## Lattice parameter a and minimum direct gap for a set of crystals of space group P-4m2 that contain arsenic

This table collects calculated lattice parameter a and minimum direct gap for 7 crystals of space group P-4m2 that contain arsenic. The calculations were carried out in GPAW with LDA. Unlike the other columns, the mean atomic mass comes straight from the formula rather than from the calculations.

| crystal | mean atomic mass (u) | a (Å) | minimum direct gap (eV) |
|---|---|---|---|
| Al3CuAs2Te2 | 68.7 | 4.080 | 0.755 |
| Al3CuAs2Se2 | 56.5 | 3.941 | 0.993 |
| Ga3AlAs4 | 67.0 | 3.989 | 0.778 |
| GaBAs2 | 57.6 | 3.623 | 0.543 |
| B2SbAs | 54.6 | 3.501 | 0.885 |
| Al3CuAs2S2 | 44.8 | 3.855 | 1.206 |
| AlBAs2 | 46.9 | 3.616 | 0.546 |

Crystals whose lattice parameter a is larger mostly turn out to have a higher mean atomic mass as well. Al3CuAs2S2 goes against this. Its lattice parameter a is larger than that of B2SbAs (3.855 Å against 3.501 Å), yet its mean atomic mass is lower (44.8 u against 54.6 u). The lattice parameter a is largest for Al3CuAs2Te2, at 4.080 Å, and smallest for B2SbAs, at 3.501 Å. Taking the 3 crystals that contain boron on their own gives a mean lattice parameter a of 3.580 Å, while the rest of the table averages 3.966 Å.